## Maximum shift of a host atom and gap between filled and empty levels of oxygen interstitials

For 12 oxygen interstitials, the table reports the maximum shift of a host atom and gap between filled and empty levels, computed at the r2SCAN level in VASP.

```
crystal     crystal structure                            defect  max. shift of a host atom (Å)  gap between filled and empty levels (eV)
AlN                  wurtzite  O interstitial, cell of 37 atoms                           0.56                                     4.662
SnPb4Se3S2               R-3m  O interstitial, cell of 31 atoms                           0.47                                     0.351
MgO               zinc blende  O interstitial, cell of 33 atoms                           0.77                                     3.892
BaS                 rock salt  O interstitial, cell of 33 atoms                           0.21                                     2.614
K4ICl3                  Pm-3m  O interstitial, cell of 33 atoms                           0.57                                     3.026
WO3                 ReO3 type  O interstitial, cell of 33 atoms                           0.01                                     0.000
MgZn2O3                    Cm  O interstitial, cell of 37 atoms                           0.77                                     2.189
SiO2                 P4_2/mnm  O interstitial, cell of 25 atoms                           0.58                                     6.257
MgZnCdO3               P2_1/m  O interstitial, cell of 25 atoms                           0.71                                     1.717
LaAlO3                 I4/mcm  O interstitial, cell of 41 atoms                           0.70                                     4.363
ScInN2                   P3m1  O interstitial, cell of 37 atoms                           0.67                                     1.811
Na3Sb                P6_3/mmc  O interstitial, cell of 25 atoms                           1.14                                     0.948
```

No systematic connection between the gap between filled and empty levels and the maximum shift of a host atom is apparent in these data. The maximum shift of a host atom ranges from 0.01 Å for the O interstitial in WO3 to 1.14 Å for the O interstitial in Na3Sb.